## Band gaps across crystals that contain oxygen

This table covers 10 crystals that contain oxygen. It shows band gaps. These were computed with PBE, using GPAW. The structures used here come from an earlier relaxation with LDA. The mean atomic mass is not a calculated result. It follows from the formula.

| crystal | structure | mean atomic mass (u) | band gap (eV) |
|---|---|---|---|
| Bi2TeO2 | I4/mmm | 115.51 | 0.000 |
| TiPbO4 | Cmmm | 53.18 | 0.800 |
| SnO2 | Pbcn | 50.24 | 1.595 |
| SrNbSO2 | P4/mmm | 48.92 | 0.000 |
| WMo2TeO12 | Imm2 | 43.46 | 0.986 |
| AlInO3 | cubic perovskite | 37.96 | 0.000 |
| BaCaTi2O6 | Pm | 36.91 | 2.148 |
| TiO2 | C2/m | 26.62 | 2.936 |
| MgTiO3 | R-3 | 24.03 | 3.755 |
| SiO2 | P3_121 | 20.03 | 6.043 |

Sort the crystals by band gap. The mean atomic mass then mostly falls along the list. So a larger band gap tends to go with a lower mean atomic mass. SnO2 and AlInO3 are one exception. The band gap of SnO2 is larger (1.595 eV against 0.000 eV). But its mean atomic mass is higher (50.24 u against 37.96 u).